## Calculated density, formation energy and Fermi velocity of crystals that contain silver

The density, formation energy and Fermi velocity reported here for 9 crystals that contain silver are calculated values. I obtained them with r2SCAN, as implemented in VASP, and list them in the table.

| crystal | structure | density (g/cm³) | formation energy (eV/atom) | mean Fermi velocity (×10⁵ m/s) |
|---|---|---|---|---|
| Cu2AgBi | F-43m | 10.35 | 0.3776 | 7.6 |
| AgMo | Cmme | 10.25 | 0.2748 | 6.0 |
| InAgSe2 | P3m1 | 5.57 | -0.4412 | 2.8 |
| Cu2AgSb | F-43m | 8.92 | 0.2723 | 6.5 |
| AgTe2Se | I4/mmm | 7.09 | -0.0100 | 8.1 |
| Li2CdAg | F-43m | 5.58 | -0.2205 | 9.7 |
| MgAgBi | half-Heusler | 7.64 | -0.1406 | 8.3 |
| Cu2Ag | P-3m1 | 9.55 | 0.1301 | 11.7 |
| InAg2Au | P4/mmm | 11.88 | -0.1116 | 12.4 |

Of the crystals in the table, InAg2Au has the highest density, 11.88 g/cm³, and InAgSe2 has the lowest, 5.57 g/cm³. Crystals with a higher formation energy tend to have a higher density as well, although the trend is not strict. An exception is Cu2AgSb: its formation energy of 0.2723 eV/atom is higher than that of InAg2Au (-0.1116 eV/atom), but its density is lower, 8.92 g/cm³ compared with 11.88 g/cm³.